For 8 crystals of space group P4/mmm, the band gaps were calculated with HSE06@PBE using GPAW, and the results are collected below. Before the property calculations, each structure was relaxed with PBEsol. The mean atomic mass is taken from the formulas. It is not an output of the calculations.

| crystal | band gap (eV) | mean atomic mass (u) |
|---|---|---|
| K2AlF5 | 8.73 | 25 |
| Li2ClF | 7.87 | 17 |
| K2ClF | 6.97 | 33 |
| Na2ClF | 6.96 | 25 |
| Rb2ClF | 6.59 | 56 |
| Cs2ClF | 6.37 | 80 |
| MgCdF4 | 6.03 | 35 |
| BaZrSeO2 | 3.06 | 68 |

In most cases, the larger the band gap, the lower the mean atomic mass. K2AlF5 runs against this trend: its band gap is larger than that of Li2ClF (8.73 eV against 7.87 eV), yet its mean atomic mass is higher (25 u against 17 u).

The band gap is largest for K2AlF5, at 8.73 eV, and smallest for BaZrSeO2, at 3.06 eV. Moving one element down its group does not change the band gap in a consistent direction (Li2ClF 7.87 eV, Na2ClF 6.96 eV, K2ClF 6.97 eV, Rb2ClF 6.59 eV, Cs2ClF 6.37 eV).